Computed minimum direct gap and mean nearest-neighbour distance in a set of crystals of two elements

Calculations with PBEsol+SOC in VASP gave the minimum direct gap and mean nearest-neighbour distance of 6 crystals of two elements, which are collected in the table. The column for mean atomic mass is obtained from the formula of each crystal and not from the calculations.

```
crystal,minimum direct gap (eV),mean atomic mass (u),mean nearest-neighbour distance (Å)
KF (rock salt),6.12,29.0,2.65
MgS (wurtzite),3.31,28.2,2.44
MgSe (wurtzite),2.42,51.6,2.57
MgTe (wurtzite),2.12,76.0,2.79
Mg2C (antifluorite),1.49,20.2,2.35
SiGe (P-6m2),0.37,50.4,2.38
```

The mean nearest-neighbour distance ranges from 2.35 Å for Mg2C to 2.79 Å for MgTe. The data show that a higher mean atomic mass is usually found alongside a larger mean nearest-neighbour distance. An exception is found in KF and MgSe: the mean nearest-neighbour distance of KF is larger (2.65 Å against 2.57 Å), but its mean atomic mass of 29.0 u is lower than the 51.6 u of MgSe. The series MgS 2.44 Å, MgSe 2.57 Å, MgTe 2.79 Å replaces one element by the next heavier member of its group each time. The mean nearest-neighbour distance increases at every step.